Calculated maximum atomic spin moment and mean nearest-neighbour distance of crystals that contain oxygen

Calculations with LDA in GPAW gave the maximum atomic spin moment and mean nearest-neighbour distance of 6 crystals that contain oxygen. The table below shows the results.

| crystal | structure | max. spin moment of an atom (μB) | mean nearest-neighbour distance (Å) |
|---|---|---|---|
| Cu4O3 | I4_1/amd | 0.145 | 1.839 |
| Mg2CuO3 | P-3m1 | 0.608 | 2.072 |
| VMnO4 | Cmcm | 1.946 | 1.727 |
| MgCoO2 | Pmmm | 2.215 | 2.059 |
| TiMnPb2O6 | P4/mmm | 2.549 | 2.048 |
| Y2MnNiO6 | P-6m2 | 3.303 | 1.925 |

Among these crystals, the mean nearest-neighbour distance is largest for Mg2CuO3 and smallest for VMnO4. The values are 2.072 Å and 1.727 Å. Knowing the mean nearest-neighbour distance of a crystal in this table says little about its maximum atomic spin moment. With a mean nearest-neighbour distance of 2.072 Å, Mg2CuO3 is close to MgCoO2 at 2.059 Å. Yet the maximum atomic spin moment of Mg2CuO3 is 0.608 μB, against 2.215 μB for MgCoO2.